# Progress table: electron affinity, ionisation energy, surface energy and band gap of films that contain nitrogen

I have now computed electron affinity, ionisation energy, surface energy and band gap for 6 films that contain nitrogen with PBE, running Quantum ESPRESSO, and the results are collected in the following table.

```
crystal	crystal structure	film	electron affinity (eV)	ionisation energy (eV)	surface energy (J/m²)	band gap (eV)
YSc2N3(010)	Immm	9.4 Å	3.2	3.3	1.03	0.2
CdGeN2(11-20)	R3m	8.4 Å	5.0	5.2	0.54	0.2
MgGeN2(100)	Pna2_1	13.9 Å	3.5	4.8	1.59	1.3
Si2N2O(110)	Cmc2_1	14.2 Å	3.0	6.7	1.80	3.7
Al2PN(11-20)	R3m	7.0 Å	3.9	5.3	0.47	1.4
Sn3N4(0001)	P6_3/m	3.5 Å	4.9	6.1	0.79	1.1
```

Broadly, a crystal with a higher ionisation energy also has a larger band gap in these results. The trend does not hold for CdGeN2(11-20) and MgGeN2(100). Although the ionisation energy of CdGeN2(11-20) is higher (5.2 eV compared with 4.8 eV), its band gap of 0.2 eV is smaller than the 1.3 eV of MgGeN2(100).